**Net spin moment per atom, surface energy and density of states near the Fermi level of films with (001) faces**

Each of the 7 films with (001) faces in this table has its net spin moment per atom, surface energy and density of states near the Fermi level from a PBE calculation run in Quantum ESPRESSO.

<table>
<tr><th>crystal</th><th>crystal structure</th><th>film</th><th>net moment per atom (μB)</th><th>surface energy (J/m²)</th><th>DOS within 0.2 eV of the Fermi level (states/eV per atom)</th></tr>
<tr><td>Fe2Ni(001)</td><td>I4/mmm</td><td>11.1 Å</td><td>2.02</td><td>2.51</td><td>0.9</td></tr>
<tr><td>Fe3Ni2(001)</td><td>Immm</td><td>20.0 Å</td><td>1.86</td><td>2.19</td><td>0.9</td></tr>
<tr><td>Co(001)</td><td>fcc</td><td>15.8 Å</td><td>1.71</td><td>2.53</td><td>1.2</td></tr>
<tr><td>Fe2Ni3(001)</td><td>Immm</td><td>19.0 Å</td><td>1.49</td><td>2.34</td><td>1.0</td></tr>
<tr><td>Cr3Te4(001)</td><td>C2/m</td><td>6.1 Å</td><td>0.82</td><td>0.72</td><td>0.8</td></tr>
<tr><td>FeMo2(001)</td><td>Fmmm</td><td>12.9 Å</td><td>0.75</td><td>2.94</td><td>0.9</td></tr>
<tr><td>NiPd(001)</td><td>Pmmn</td><td>21.6 Å</td><td>0.56</td><td>1.58</td><td>1.7</td></tr>
</table>

Of all the crystals listed, FeMo2(001) has the highest surface energy (2.94 J/m²) and Cr3Te4(001) the lowest surface energy (0.72 J/m²). Knowing the surface energy of a crystal here says little about its net spin moment per atom. Among the 4 crystals that contain iron, the mean surface energy is 2.50 J/m², compared with 1.61 J/m² among the others.